## Calculated volume per atom and density of crystals that contain iron

For 7 crystals that contain iron, the table gives the volume per atom and density as calculated with MACE-MPA-0. The calculations were run in MACE. The mean atomic mass is taken from the formula of each crystal and does not come from the calculations.

| crystal | structure | volume per atom (Å³) | mean atomic mass (u) | density (g/cm³) |
|---|---|---|---|---|
| FePb2BiO6 | Fm-3m | 14.11 | 78 | 9.12 |
| In2Fe | Fmmm | 19.28 | 95 | 8.20 |
| FeCo9 | P-6m2 | 11.04 | 59 | 8.82 |
| FePt | Imm2 | 14.12 | 125 | 14.75 |
| Fe5Pt | P-3m1 | 12.82 | 79 | 10.24 |
| ZnFe2B2 | Cmmm | 9.12 | 40 | 7.24 |
| FeNi | C2/c | 11.44 | 57 | 8.31 |

The volume per atom ranges from 9.12 Å³ for ZnFe2B2 to 19.28 Å³ for In2Fe. The volume per atom mostly follows the mean atomic mass, so that a higher mean atomic mass tends to come with a larger volume per atom. This does not hold for FeCo9 and FeNi. Although FeCo9 has the higher mean atomic mass of the two (59 u against 57 u), its volume per atom is smaller, at 11.04 Å³ against 11.44 Å³.